For 12 films with (11-20) faces, the mean nearest-neighbour distance, work function and band gap were calculated with PBEsol, using the unnamed code. The results are collected in the following table.

```
crystal             crystal structure   film  mean nearest-neighbour distance (Å)  work function (eV)  band gap (eV)
ZnAl3C3(11-20)                    R3m  6.8 Å                                 1.95                 4.9            0.0
Si3Ge3Sn2C2(11-20)                R3m  5.6 Å                                 2.14                 4.7            0.0
TaPbSe2(11-20)                  P-6m2  3.4 Å                                 2.64                 4.5            0.0
CoCu2Ag(11-20)                  P-6m2  5.2 Å                                 2.42                 4.4            0.0
NiBi(11-20)                 NiAs type  8.2 Å                                 2.59                 4.4            0.0
ScInCu(11-20)                P6_3/mmc  6.7 Å                                 2.70                 4.3            0.0
WMoN2(11-20)                     P3m1  8.7 Å                                 1.98                 4.2            0.0
TaCo2Cu(11-20)                   P3m1  4.0 Å                                 2.38                 4.1            0.0
HfMoCN(11-20)                    P3m1  8.9 Å                                 2.10                 4.1            0.0
TiNbC(11-20)                     P3m1  4.6 Å                                 2.04                 3.5            0.0
GePb2C(11-20)                     R3m  6.1 Å                                 2.18                 3.4            0.0
ZrHf5(11-20)                    P-6m2  6.3 Å                                 2.98                 3.2            0.0
```

Across these crystals, the work function did not follow the mean nearest-neighbour distance in any recognisable way.